### Films that contain arsenic: surface energy and mean nearest-neighbour distance from calculation

The table below lists the surface energy and mean nearest-neighbour distance of 18 films that contain arsenic, all calculated with PET-OMAD-S in UPET.

```
crystal             crystal structure    film  surface energy (J/m²)  mean nearest-neighbour distance (Å)
B6AsP2N3(10-10)                  P31m  13.0 Å                   −0.1                                 1.65
BiAs(100)                        C2/m  14.4 Å                    0.2                                 2.69
AlIn5As6(010)                      Cm  12.8 Å                    0.5                                 2.56
InAs(110)                 zinc blende  12.9 Å                    0.5                                 2.62
Al2Ga2Sb3As(11-20)                R3m   8.7 Å                    0.5                                 2.57
Al2SbAs(11-20)                   P3m1   4.2 Å                    0.6                                 2.47
Al2Ga3Sb4As(100)                 Imm2   8.6 Å                    0.6                                 2.59
Ga3SbAsP(010)                      Cm   8.1 Å                    0.6                                 2.41
Ga3SbAs2(010)                    Imm2  18.5 Å                    0.6                                 2.48
Ga2AsP(100)                    Pmn2_1   7.9 Å                    0.7                                 2.35
Al2Ga3As5(11-20)                  R3m   8.1 Å                    0.7                                 2.44
Ga2InAsP2(010)                   Imm2  18.0 Å                    0.8                                 2.40
BeGeAs2(11-20)                    R3m   7.6 Å                    0.8                                 2.27
BaRh2As2(101)                  I4/mmm  11.5 Å                    0.9                                 2.58
PdPtAs4(001)                   P2_1/c   6.0 Å                    1.0                                 2.41
SrPtAs(11-20)                P6_3/mmc   8.6 Å                    1.0                                 2.65
AlGaInAs3(110)                 C222_1  11.0 Å                    1.1                                 2.53
TaAsP(110)                       C2/m  12.3 Å                    1.6                                 2.53
```

Comparing the surface energy with the mean nearest-neighbour distance across the table reveals no systematic trend. Of all entries, B6AsP2N3(10-10) has the smallest mean nearest-neighbour distance at 1.65 Å, whereas BiAs(100) reaches 2.69 Å, the largest mean nearest-neighbour distance listed.